We calculated the distance to the site's neighbours, change in volume per atom and maximum gap near the Fermi level of 7 point defects in crystals that contain magnesium with PBEsol, running the calculations in VASP 6.6.1. The table gathers the results.

```
crystal    crystal structure                                            defect  mean distance to neighbours (Å)  change in volume (%)  max. gap near the Fermi level (eV)
Mg3Se2S                P-3m1                                          8.33% Al                             2.65                 −0.09                                0.78
MgF2                  rutile  12.5% O, −2.4% biaxial strain in the (001) plane                             2.01                  0.69                                4.87
MgIn4CdO8              F-43m                                           12.5% H                             2.25                  1.76                                2.42
MgZnCdS3                P3m1                        Br-doped, cell of 24 atoms                             2.77                  2.36                                0.72
MgCd4Te5               I-4m2                                            10% Sb                             2.77                 −0.37                                0.72
Mg5ZnO6                 C2/m                                            10% Cu                             2.13                 −0.04                                1.83
Mg2CdO3                 C2/m                                           5.56% P                             2.42                  4.99                                0.86
```

If we take only the crystals that contain cadmium, there are 4 of them, and their mean maximum gap near the Fermi level is 1.18 eV. The remaining ones come to 2.49 eV. As a rough rule, crystals with a larger distance to the site's neighbours tend to have a smaller maximum gap near the Fermi level. The trend breaks for MgIn4CdO8 with 12.5% H and Mg5ZnO6 with 10% Cu: MgIn4CdO8 with 12.5% H has a larger distance to the site's neighbours (2.25 Å, against 2.13 Å for Mg5ZnO6 with 10% Cu), but the maximum gap near the Fermi level of MgIn4CdO8 with 12.5% H is larger, at 2.42 eV against 1.83 eV.